### Calculated density of states near the Fermi level and Fermi velocity of crystals that contain molybdenum

For 7 crystals that contain molybdenum, we calculated the density of states near the Fermi level and Fermi velocity with PBE+D2 as implemented in Quantum ESPRESSO 7.5. All structures were first relaxed with PBE, a method other than the one used here. The mean atomic mass follows from the formula alone and does not come from the calculations.

```
crystal	structure	mean atomic mass (u)	DOS within 0.2 eV of the Fermi level (states/eV per atom)	mean Fermi velocity (×10⁵ m/s)
TiMoN2	P-6m2	43.0	0.3	2.1
VMoN2	P-6m2	43.7	0.5	4.1
TiMoH	Cm	48.3	0.7	3.4
MoN	WC type	55.0	0.6	6.1
MoN	zinc blende	55.0	1.1	3.7
MoN	rock salt	55.0	0.9	5.9
RuMoN2	P-6m2	56.3	0.8	3.2
```

Across the table, the density of states near the Fermi level spans from 0.3 states/eV per atom for TiMoN2 up to 1.1 states/eV per atom for MoN (zinc blende). A higher density of states near the Fermi level generally goes with a higher mean atomic mass, although not in every case. The tendency does not hold for MoN (zinc blende) and RuMoN2. Although MoN (zinc blende) has a higher density of states near the Fermi level, 1.1 states/eV per atom compared with 0.8 states/eV per atom, its mean atomic mass of 55.0 u is lower than the 56.3 u of RuMoN2.